**Shear modulus, transverse speed of sound and mean nearest-neighbour distance of crystals that contain caesium**

What the table holds is the shear modulus, transverse speed of sound and mean nearest-neighbour distance of 10 crystals that contain caesium, and every value comes from a PBEsol calculation run in GPAW.

| crystal | shear modulus (GPa) | transverse speed of sound (km/s) | mean nearest-neighbour distance (Å) |
|---|---|---|---|
| CsMgF3 (cubic perovskite) | 41 | 2.919 | 2.26 |
| Cs2NaAlCl6 (Fm-3m) | 14 | 2.052 | 2.63 |
| CsCdCl3 (cubic perovskite) | 17 | 1.993 | 2.81 |
| Cs2Mg2SbP (P4mm) | 16 | 1.947 | 3.05 |
| CsSnCl3 (cubic perovskite) | 11 | 1.746 | 2.98 |
| Cs2CuBiF6 (P4/mmm) | 15 | 1.673 | 2.38 |
| CsAlS2 (C2/c) | 9 | 1.665 | 2.60 |
| Cs2CuSbF6 (P4/mmm) | 13 | 1.664 | 2.33 |
| CsGeI2Cl (Pmmm) | 12 | 1.593 | 3.01 |
| Cs2InAgBr6 (Fm-3m) | 11 | 1.486 | 2.93 |

If we look down the mean nearest-neighbour distance column, Cs2Mg2SbP has the largest mean nearest-neighbour distance, 3.05 Å, while CsMgF3 has the smallest mean nearest-neighbour distance, 2.26 Å. Here the shear modulus doesn't say much about the mean nearest-neighbour distance, and the two don't line up in any clear way.